Shown below are 9 films with (110) faces with their ionisation energy, minimum direct gap and electron affinity. All values were calculated with HSE06@PBE using GPAW 26.7.0. Before these calculations, the structures were relaxed with a different method, PBEsol.

| crystal | crystal structure | film | ionisation energy (eV) | minimum direct gap (eV) | electron affinity (eV) |
|---|---|---|---|---|---|
| AlP(110) | zinc blende | 15.5 Å | 6.20 | 2.417 | 4.27 |
| GaP(110) | zinc blende | 9.6 Å | 5.75 | 2.377 | 4.17 |
| GaN(110) | zinc blende | 4.9 Å | 6.46 | 2.811 | 4.04 |
| InAgS2(110) | I-42d | 4.1 Å | 6.80 | 3.049 | 3.78 |
| In2AsP(110) | I-42d | 8.4 Å | 5.39 | 1.650 | 3.74 |
| Cs2HfCl6(110) | Fm-3m | 10.9 Å | 8.12 | 5.676 | 2.45 |
| SiC(110) | zinc blende | 6.2 Å, H-capped | 5.79 | 3.438 | 2.35 |
| Na3Li3I2Cl4(110) | P2/m | 6.9 Å | 6.81 | 5.057 | 1.79 |
| NaCl(110) | rock salt | 4.0 Å | 7.53 | 5.769 | 1.76 |

- The highest ionisation energy in the table belongs to Cs2HfCl6(110) (8.12 eV), the lowest to In2AsP(110) (5.39 eV).
- On the whole, the minimum direct gap and the ionisation energy rise together: where the minimum direct gap is larger, the ionisation energy is mostly higher too.
- The trend does not hold everywhere. Compared with GaN(110), SiC(110) has a larger minimum direct gap (3.438 eV against 2.811 eV), but its ionisation energy is lower (5.79 eV against 6.46 eV).
- A mean ionisation energy of 7.49 eV is found for the 3 crystals that contain chlorine, against 6.06 eV for all other entries.